I calculated density of states near the Fermi level and defect formation energy for 16 point defects in crystals that contain aluminium with PBEsol, using VASP 6.6.1. The results are collected in the table below.

```
crystal    crystal structure                                                        defect  DOS within 0.4 eV of the Fermi level (states/eV per atom)  defect formation energy (eV)
Al2Ga2PN3               P3m1             Ga-on-Al antisite (next to 1 N), cell of 32 atoms                                                       0.06                         0.687
Al2CoIr               P4/mmm                           Ir-on-Al antisite, cell of 32 atoms                                                       0.46                         2.843
AlGaSbP                  R3m                            Al-on-P antisite, cell of 28 atoms                                                       0.21                         1.995
Al12W                   Im-3                                  Al vacancy, cell of 25 atoms                                                       0.42                         1.817
HfAl3                 I4/mmm                                  Hf vacancy, cell of 31 atoms                                                       0.30                         2.287
AlNi               CsCl type                           Ni-on-Al antisite, cell of 32 atoms                                                       0.47                        -0.337
Al5Cu4Ir                P4/m                    Al vacancy (8-fold site), cell of 29 atoms                                                       0.27                         0.832
Al5Ni                   P2/m  Ni-on-Al antisite (next to 10 Al and 2 Ni), cell of 36 atoms                                                       0.38                        -0.083
TiAlNi2              Heusler                           Al-on-Ni antisite, cell of 32 atoms                                                       0.72                         0.933
Sc2Ta2Al3             P6/mmm                           Ta-on-Sc antisite, cell of 28 atoms                                                       0.56                         0.512
AlBSbAs                 Pmm2                           Sb-on-As antisite, cell of 32 atoms                                                       0.11                         0.551
Zr4Al2CO               P-3m1                                  Al vacancy, cell of 31 atoms                                                       0.52                         2.843
Al3Cu2Ir                Cmmm                    Al vacancy (8-fold site), cell of 23 atoms                                                       0.25                         1.474
AlCu                    C2/m          Al vacancy (next to 3 Al and 8 Cu), cell of 29 atoms                                                       0.24                         1.345
ZnAl6Pd                 Pmmm                    Al vacancy (site 1 of 3), cell of 31 atoms                                                       0.38                         1.032
BaAl9FeNi              P-6m2                             Al interstitial, cell of 25 atoms                                                       0.29                         2.243
```

In this table, knowing the defect formation energy of a crystal tells me little about its density of states near the Fermi level.

Defect energies are for neutral defects, with atoms exchanged with the pure elements.